For 10 crystals that contain antimony, elastic constant C33, shear modulus, elastic constant C12 and minimum optical phonon frequency were computed at the SevenNet-l3i5+D3(BJ) level using SevenNet 0.13.0 and are summarized in the table.

```
crystal,structure,C33 (GPa),shear modulus (GPa),C12 (GPa),min. optical phonon at Γ (cm⁻¹)
Ga2InSb3,P6_3mc,69.37,14.27,27.85,20
BiSbSe3,R3m,41.77,17.72,30.27,44
Mg2SbI,R3m,46.67,8.41,30.71,31
GaInSb2,P3m1,64.86,13.54,31.47,34
GaIn4Sb5,I-4,53.98,12.80,33.37,38
AlSbTeSe2,R3m,44.54,13.94,37.12,51
Sr2Ca2BiSbO,I4mm,72.46,20.82,41.44,55
Al4SbAs3,P3m1,115.03,26.43,46.98,47
NaLiNbSbO6,R3,228.30,81.98,72.65,110
LuScNi2Sb2,R3m,167.35,41.28,91.59,81
```

The minimum optical phonon frequency of NaLiNbSbO6, 110 cm⁻¹, is the maximum of the set. The minimum, 20 cm⁻¹, belongs to Ga2InSb3. A higher minimum optical phonon frequency is mostly accompanied by a higher elastic constant C12. For BiSbSe3 and GaInSb2 the trend does not hold: BiSbSe3 has the higher minimum optical phonon frequency (44 cm⁻¹, 34 cm⁻¹ for GaInSb2), and its elastic constant C12 of 30.27 GPa is lower than the 31.47 GPa of GaInSb2. Averaged over the 3 crystals that contain indium, the minimum optical phonon frequency is 31 cm⁻¹. The other crystals average 60 cm⁻¹.